This screening covered 9 crystals that contain tellurium. Their volume per atom and density were computed with rev-vdW-DF2 in Quantum ESPRESSO and are collected in the table. The mean atomic mass is not a calculated result. It follows directly from the chemical formula.

| crystal | structure | volume per atom (Å³) | density (g/cm³) | mean atomic mass (u) |
|---|---|---|---|---|
| Sc4CdTe7 | P-3m1 | 29.573 | 5.55 | 99 |
| Ge2Sn2Te3Se | Pm | 29.088 | 6.03 | 106 |
| Ga2Ge2Te5 | P-3m1 | 27.296 | 6.24 | 103 |
| GeTe | Pnma | 27.231 | 6.11 | 100 |
| Bi4Sb4TeSe5S6 | Pm | 27.059 | 6.25 | 102 |
| TiTaTe4 | P-3m1 | 26.788 | 7.64 | 123 |
| GeTeSe | P-3m1 | 24.860 | 6.22 | 93 |
| Ta2Te | P4/nmm | 21.601 | 12.54 | 163 |
| ReMo3Te3S5 | P3m1 | 20.141 | 6.99 | 85 |

ReMo3Te3S5 and Sc4CdTe7 mark the lower and upper limits of the volume per atom, with 20.141 Å³ and 29.573 Å³ respectively. Sorting the table by volume per atom shows the density mostly decreasing as the volume per atom increases. Bi4Sb4TeSe5S6 goes against the trend when set beside GeTeSe. Its volume per atom is larger, 27.059 Å³ against 24.860 Å³, while its density is higher, 6.25 g/cm³ against 6.22 g/cm³.